Here are Debye temperature and density for 20 crystals that contain sulfur. Every value was calculated with Stillinger-Weber, using LAMMPS. Calculations like these do not show whether all of these crystals can actually be made, and some exist only on paper.

| crystal | elastic Debye temperature (K) | density (g/cm³) |
|---|---|---|
| Zn4CdTe2S3 (R3m) | 310 | 4.97 |
| Cd4TeS3 (Pmm2) | 281 | 5.20 |
| Hg5SeS4 (R3m) | 194 | 7.82 |
| Zn2Cd4TeS5 (P3m1) | 320 | 4.90 |
| Zn5TeS4 (R3m) | 336 | 4.44 |
| Zn3CdSeS3 (R3m) | 338 | 4.60 |
| Zn2Cd2TeSe2S (P3m1) | 273 | 5.43 |
| Cd6Te3Se2S (P31m) | 223 | 5.72 |
| CdHgSeS (Pmm2) | 229 | 6.67 |
| Cd6TeSe3S2 (P2) | 204 | 5.74 |
| Zn3Cd3Se5S (P3m1) | 280 | 5.39 |
| Cd8Te3Se4S (R3m) | 230 | 5.72 |
| Zn2Cd2TeSeS2 (Amm2) | 287 | 5.18 |
| Zn5Te2Se2S (Cm) | 291 | 5.23 |
| ZnS (R3m) | 289 | 4.10 |
| ZnCd5SeS5 (P3m1) | 324 | 4.91 |
| CdHg5Te3S3 (P3m1) | 165 | 7.59 |
| Cd6Hg2Te6SeS (R3m) | 189 | 6.35 |
| Zn2Cd2TeSe2S (P2) | 269 | 5.40 |
| Zn4TeSeS2 (P3m1) | 326 | 4.82 |

Hg5SeS4 has the highest density here (7.82 g/cm³), and ZnS the lowest (4.10 g/cm³). In general, a higher Debye temperature goes with a lower density in this table.

Compare ZnCd5SeS5 with ZnS: ZnCd5SeS5 has the higher Debye temperature, 324 K against 289 K, while its density of 4.91 g/cm³ is higher than the 4.10 g/cm³ of ZnS. CdHgSeS and Cd6TeSe3S2 break the pattern as well. The Debye temperature of CdHgSeS is higher, at 229 K compared with 204 K, but its density (6.67 g/cm³) is higher than that of Cd6TeSe3S2 (5.74 g/cm³). Averaged over the 4 crystals that contain mercury, the density is 7.11 g/cm³, compared with 5.11 g/cm³ for the rest.